**Crystals of space group I4/mmm: maximum atomic spin moments**

Listed are 9 crystals of space group I4/mmm together with their maximum atomic spin moments. The values were calculated in GPAW 26.7.0 with r2SCAN. The mean atomic mass in the table is not a result of the calculations but follows directly from the chemical formula.

```
crystal,max. spin moment of an atom (μB),mean atomic mass (u)
Ni4Ir5,0.82,132.87
BaCo2As2,0.67,81.01
SrCo2As2,0.74,71.07
CaCo2As2,0.85,61.56
Ti2Cu3,0.41,57.27
In2NiF4,1.78,52.05
Sr2CrO4,1.93,41.60
Sc5MnAl2C2,3.60,35.77
K2MnF4,4.47,29.88
```

Among the crystals listed, K2MnF4 has the largest maximum atomic spin moment, at 4.47 μB, and Ti2Cu3 the smallest, at 0.41 μB. A tendency can be seen for the maximum atomic spin moment to be smaller in those crystals whose mean atomic mass is higher. The tendency does not hold for Ni4Ir5 and Ti2Cu3. With a mean atomic mass of 132.87 u, Ni4Ir5 exceeds Ti2Cu3 (57.27 u) in this respect, but its maximum atomic spin moment of 0.82 μB is larger than that of Ti2Cu3, which is 0.41 μB.